Below are the band gap, effective electron mass and mean nearest-neighbour distance of 13 crystals of three elements, all calculated with HSE06 using the unnamed plane-wave code.

| crystal | structure | band gap (eV) | electron mass (mₑ) | mean nearest-neighbour distance (Å) |
|---|---|---|---|---|
| Sb2SeO2 | I4/mmm | 0.538 | 0.196 | 2.4275 |
| HgPb3S4 | P-43m | 0.669 | 0.260 | 2.6957 |
| ScInS2 | P6_3/mmc | 0.937 | 0.402 | 2.7314 |
| MgHgTe2 | P3m1 | 1.001 | 0.083 | 2.8141 |
| Mg3BeC2 | Pn-3m | 1.394 | 0.257 | 2.2500 |
| MgBe7C4 | P-43m | 1.719 | 0.281 | 1.9101 |
| MgSiAs2 | I-42d | 1.815 | 0.335 | 2.4239 |
| AgAsN2 | I-42d | 1.949 | 0.230 | 1.9364 |
| CdSiP2 | I-42d | 2.015 | 0.330 | 2.3333 |
| Mg2VO3 | Immm | 3.272 | 0.374 | 2.0907 |
| Hf2CN4 | P-3m1 | 3.532 | 0.887 | 1.7150 |
| MnNiF6 | R-3 | 3.769 | 2.258 | 1.8280 |
| RbNbO3 | R3m | 4.244 | 1.257 | 2.0502 |

The effective electron mass and the band gap tend to move together in this set: crystals with a larger effective electron mass usually have a larger band gap. The tendency does not hold for ScInS2 and AgAsN2. With 0.402 mₑ against 0.230 mₑ, ScInS2 has the larger effective electron mass, but its band gap, 0.937 eV, is smaller than that of AgAsN2, 1.949 eV. The effective electron mass is largest for MnNiF6 (2.258 mₑ) and smallest for MgHgTe2 (0.083 mₑ).